# Ionisation energy, minimum direct gap and electron affinity for a set of films with (100) faces

The table below lists the ionisation energy, minimum direct gap and electron affinity of 12 films with (100) faces, as calculated with HSE06 in VASP 6.6.1. Prior to these calculations, all structures were relaxed with r2SCAN.

| crystal | crystal structure | film | ionisation energy (eV) | minimum direct gap (eV) | electron affinity (eV) |
|---|---|---|---|---|---|
| ThSiO4(100) | I4_1/amd | 10.7 Å | 7.9 | 6.1 | 2.03 |
| TiGeO4(100) | I-4m2 | 5.6 Å | 7.9 | 4.0 | 4.00 |
| PbHBrO(100) | Pnma | 3.6 Å | 6.6 | 3.8 | 2.96 |
| WO3(100) | P4/ncc | 10.5 Å | 9.7 | 2.8 | 6.96 |
| ThSeO(100) | P4/nmm | 8.0 Å | 5.1 | 2.7 | 2.44 |
| SnPb2Se3(100) | Immm | 4.3 Å | 5.1 | 2.2 | 3.11 |
| Zn2AgBO4(100) | I-42m | 11.8 Å | 7.4 | 2.1 | 5.22 |
| Ga2InSbAs2(100) | Imm2 | 4.2 Å | 5.4 | 2.1 | 3.44 |
| GaIn2Sb3(100) | Imm2 | 9.0 Å | 4.9 | 1.4 | 3.62 |
| B2Te5(100) | I4/m | 11.5 Å | 5.6 | 1.2 | 4.34 |
| Ga2AgAsSe2(100) | I-4m2 | 4.0 Å | 4.9 | 1.0 | 3.93 |
| PbSe2(100) | I4/mcm | 6.4 Å | 5.2 | 0.7 | 4.84 |

For most entries, a higher ionisation energy is accompanied by a larger minimum direct gap. An exception is found in B2Te5(100) and ThSeO(100): B2Te5(100) has the higher ionisation energy of the two (5.6 eV against 5.1 eV), yet its minimum direct gap is smaller than that of ThSeO(100) (1.2 eV against 2.7 eV). A further exception is given by PbSe2(100) and GaIn2Sb3(100). The higher ionisation energy is found for PbSe2(100) (5.2 eV against 4.9 eV), yet its minimum direct gap (0.7 eV) is smaller than that of GaIn2Sb3(100) (1.4 eV). The largest minimum direct gap in the table is found for ThSiO4(100) (6.1 eV), the smallest for PbSe2(100) (0.7 eV). The 6 crystals that contain oxygen have a mean minimum direct gap of 3.6 eV, the others one of 1.4 eV.